A table of density of states near the Fermi level and net spin moment per atom for crystals of four elements

We calculated the density of states near the Fermi level and net spin moment per atom of 7 crystals of four elements with r2SCAN, using VASP 6.6.1, and collected the results in the table below. The geometries used here had been relaxed with PBE first.

| crystal | structure | DOS within 0.2 eV of the Fermi level (states/eV per atom) | net moment per atom (μB) |
|---|---|---|---|
| Sr2NbRuO6 | P4/mmm | 0.19 | 0.121 |
| BaFe2PbO6 | P4/mmm | 0.14 | 0.792 |
| SrRuNO2 | P4/mmm | 0.42 | 0.170 |
| Li2MnZnO4 | P-6m2 | 0.46 | 0.375 |
| Mn6AlBSb | P-6 | 0.55 | 2.003 |
| Mn3Al3IrSn | P-6m2 | 0.74 | 1.240 |
| MnCo2RuPb2 | P-3m1 | 0.46 | 1.050 |

Of all entries, Mn3Al3IrSn has the highest density of states near the Fermi level (0.74 states/eV per atom) and BaFe2PbO6 the lowest density of states near the Fermi level (0.14 states/eV per atom). There is a clear tendency here. Where the density of states near the Fermi level is higher, the net spin moment per atom is usually larger too.

SrRuNO2 and BaFe2PbO6 run the other way. The density of states near the Fermi level of SrRuNO2, at 0.42 states/eV per atom, is higher than the 0.14 states/eV per atom of BaFe2PbO6, yet the net spin moment per atom of SrRuNO2 is smaller, at 0.170 μB against 0.792 μB. In the table, 4 crystals contain manganese. Their mean density of states near the Fermi level is 0.55 states/eV per atom, compared with 0.25 states/eV per atom for the rest.